# Calculated density of states near the Fermi level, mean nearest-neighbour distance and work function of films with (110) faces

For 11 films with (110) faces, we collect here the density of states near the Fermi level, mean nearest-neighbour distance and work function as calculated with PBEsol using VASP 6.6.1.

```
crystal           crystal structure                    film  DOS within 0.2 eV of the Fermi level (states/eV per atom)  mean nearest-neighbour distance (Å)  work function (eV)
MgSc6Zn2Al3(110)                  –  7 Å, Zn at the surface                                                      0.950                               2.8893               3.882
NbPt2(110)                     Immm                   9.1 Å                                                      0.626                               2.6642               4.878
AuSn4(110)                     Ccce                   8.6 Å                                                      0.459                               2.7854               4.150
W3Mo2(110)                     C2/m                   4.2 Å                                                      0.992                               2.4684               4.373
IrSnO4(110)                  I4_1md                   4.6 Å                                                      0.781                               1.9585               5.865
ScBi(110)                 rock salt                   8.4 Å                                                      0.403                               2.9285               4.059
LuInCu2(110)                Heusler                   9.1 Å                                                      0.507                               2.7450               3.927
CeS(110)                  rock salt                  11.9 Å                                                      2.951                               2.7621               2.448
Sc2TiNbGa4(110)                   –  8 Å, Ti at the surface                                                      0.932                               2.7942               3.756
NaLiO4(110)                    P2/m                  10.2 Å                                                      0.951                               1.6206               4.739
Mn2FeNi(110)                 P4/mmm                   4.0 Å                                                      0.861                               2.4345               4.280
```

The work function spans from 2.448 eV for CeS(110) up to 5.865 eV for IrSnO4(110). There is a general trend for the mean nearest-neighbour distance to be smaller where the work function is larger. ScBi(110) does not fit this tendency: its work function is larger than that of CeS(110) (4.059 eV against 2.448 eV), yet its mean nearest-neighbour distance is larger (2.9285 Å against 2.7621 Å). We see a further exception when comparing NbPt2(110) with Mn2FeNi(110). The work function is larger for NbPt2(110) than for Mn2FeNi(110) (4.878 eV and 4.280 eV), whereas the mean nearest-neighbour distance of NbPt2(110), 2.6642 Å, is larger than the 2.4345 Å of Mn2FeNi(110).